Crystals of space group P222: formation energy and band gap

We ran PBEsol calculations in GPAW for 8 crystals of space group P222. The table shows the resulting formation energy and band gap. The mean atomic mass was not computed. It is taken from each formula.

| crystal | formation energy (eV/atom) | mean atomic mass (u) | band gap (eV) |
|---|---|---|---|
| Mg5Cd3Te8 | -0.652 | 92.47 | 1.6 |
| AlInAu2Sb4 | 0.038 | 127.85 | 0.0 |
| Mg5Cd3S8 | -1.130 | 44.70 | 2.3 |
| HfTiNbGeO8 | -2.723 | 43.32 | 0.0 |
| ZrHfTiGeO8 | -2.981 | 43.18 | 2.9 |
| AlInB2Sb4 | 0.564 | 81.31 | 0.0 |
| AlGa2InSb4 | 0.009 | 96.04 | 0.0 |
| Mg5Cd3Se8 | -0.969 | 68.16 | 1.7 |

Down the group, the band gap falls at each step: Mg5Cd3S8 2.3 eV, Mg5Cd3Se8 1.7 eV, Mg5Cd3Te8 1.6 eV. Where the formation energy is higher, the band gap is usually smaller. Not all crystals follow this. Mg5Cd3Te8 has a higher formation energy than HfTiNbGeO8, -0.652 eV/atom against -2.723 eV/atom. Its band gap, 1.6 eV, is still larger than the 0.0 eV of HfTiNbGeO8.